For 12 crystals that contain gallium, the table gives band gap, density and volume per atom as calculated with PBE+D3(BJ) in the unnamed code. With PBE+D3(BJ), calculated band gaps tend to fall short of measured ones.

```
crystal,structure,band gap (eV),density (g/cm³),volume per atom (Å³)
GaIn3SeS3,Pm,0.69,4.745,25.78
Ga8Se7S,Cm,0.88,4.926,24.07
YGaN2,P-4m2,0.44,5.300,14.62
LiGaSeS,P3m1,0.00,3.754,20.76
GaSbSe3,Pnma,0.77,5.347,26.61
Ga3TlGe4Te4,Cm,0.00,5.880,28.58
GaInSe2,Pm,0.47,5.304,26.80
ZnGa2S4,R-3m,1.03,3.924,20.13
NbGaTe4,P2/m,0.00,6.910,26.96
AgGaS2,P-6m2,0.00,4.401,22.80
GaTlTeS,R3m,0.00,6.435,27.98
Ga3InSe2S2,P3m1,0.94,4.681,24.21
```

As a rule, where the density is higher, the volume per atom is larger too. YGaN2 and AgGaS2 run against this: YGaN2 has the higher density (5.300 g/cm³ against 4.401 g/cm³), yet its volume per atom is smaller (14.62 Å³ against 22.80 Å³). Likewise, NbGaTe4 combines a higher density than Ga3TlGe4Te4 (6.910 g/cm³ against 5.880 g/cm³) with a smaller volume per atom (26.96 Å³ against 28.58 Å³). The density of a crystal follows from two numbers: the mean atomic mass in u and the volume per atom in Å³. Their ratio, times 1.6605, is the density in g/cm³. NbGaTe4 has the highest density, 6.910 g/cm³, and LiGaSeS the lowest, 3.754 g/cm³.